### Sheets that contain aluminium: calculated mean nearest-neighbour distance and in-plane Young's modulus

For 11 sheets that contain aluminium, the mean nearest-neighbour distance and in-plane Young's modulus given below were calculated with r2SCAN using VASP.

```
crystal,mean nearest-neighbour distance (Å),in-plane Young's modulus (N/m)
AlTe,2.615,24.9
Al2TeSe,2.520,68.2
Al6Te3Se2S,2.510,69.7
Al2GaIn3Se3S3,2.482,67.2
Al6Te3SeS2,2.452,71.0
AlSe,2.449,35.3
Al2Ga2TeSeS2,2.408,74.6
Al4TeSeS2,2.378,76.7
AlS,2.312,41.6
AlBN2,1.532,158.4
AlB2N3,1.514,196.4
```

Of all entries, AlB2N3 has the highest in-plane Young's modulus (196.4 N/m) and AlTe has the lowest (24.9 N/m). The in-plane Young's modulus and the mean nearest-neighbour distance tend to move in opposite directions: a higher in-plane Young's modulus usually means a smaller mean nearest-neighbour distance. The tendency does not hold for Al6Te3SeS2 and AlS. Although Al6Te3SeS2 has the higher in-plane Young's modulus, 71.0 N/m compared with 41.6 N/m, its mean nearest-neighbour distance of 2.452 Å is larger than the 2.312 Å of AlS.